### Computed maximum atomic spin moment, formation energy and band gap on the k-point mesh of crystals of space group C2/c that contain oxygen

For 6 crystals of space group C2/c that contain oxygen, the maximum atomic spin moment, formation energy and band gap on the k-point mesh were calculated with PBE+U in VASP. The results are given below. Gaps under 0.1 eV are given as zero.

| crystal | max. spin moment of an atom (μB) | formation energy (eV/atom) | gap on the k-point mesh (eV) |
|---|---|---|---|
| SrCo4O7 | 2.9 | −1.62 | 1.2 |
| SrCr2Ga2O7 | 2.9 | −2.37 | 1.7 |
| V2Se2O11 | 0.0 | −1.59 | 2.1 |
| TiCoBi2O6 | 2.7 | −2.11 | 2.3 |
| CoS2O5 | 2.8 | −1.50 | 2.4 |
| LiFeOF2 | 4.4 | −2.54 | 2.7 |

CoS2O5 shows the highest formation energy in the table (−1.50 eV/atom). The lowest formation energy belongs to LiFeOF2 (−2.54 eV/atom). As a rule, the maximum atomic spin moment falls as the formation energy rises, although individual crystals deviate.

The tendency does not hold for SrCo4O7 and TiCoBi2O6. Although SrCo4O7 has a higher formation energy (−1.62 eV/atom against −2.11 eV/atom), its maximum atomic spin moment is larger (2.9 μB against 2.7 μB). SrCo4O7 and V2Se2O11 have nearly the same formation energy (−1.62 eV/atom and −1.59 eV/atom) but clearly different maximum atomic spin moment (2.9 μB and 0.0 μB). A mean formation energy of −1.74 eV/atom is found for the 3 crystals that contain cobalt. The other crystals average −2.17 eV/atom.

Calculations of this kind do not show whether all of these crystals can be made. Some of them exist only on paper.